Calculations with r2SCAN, run in the unnamed plane-wave code, gave the static permittivity, electronic permittivity and volume per atom of 7 crystals of space group C2/m, which are listed in the table.

```
crystal    static relative permittivity  electronic relative permittivity  volume per atom (Å³)
ThZr2O6                              18                             4.165                14.710
Mg5Zn2O7                             13                             3.433                 9.416
LaCS                                 16                             5.866                22.466
Sc2O3                                19                             4.277                12.025
Y2Si2O7                               9                             3.058                13.032
Ba2LaTaO6                            38                             4.312                16.188
MgZnO2                               16                             3.824                 9.509
```

The electronic permittivity and the volume per atom mostly rose together: crystals with a higher electronic permittivity generally showed a larger volume per atom. Comparing MgZnO2 with Y2Si2O7 went against the tendency: the electronic permittivity of MgZnO2 was higher (3.824 against 3.058), yet its volume per atom was smaller (9.509 Å³ against 13.032 Å³).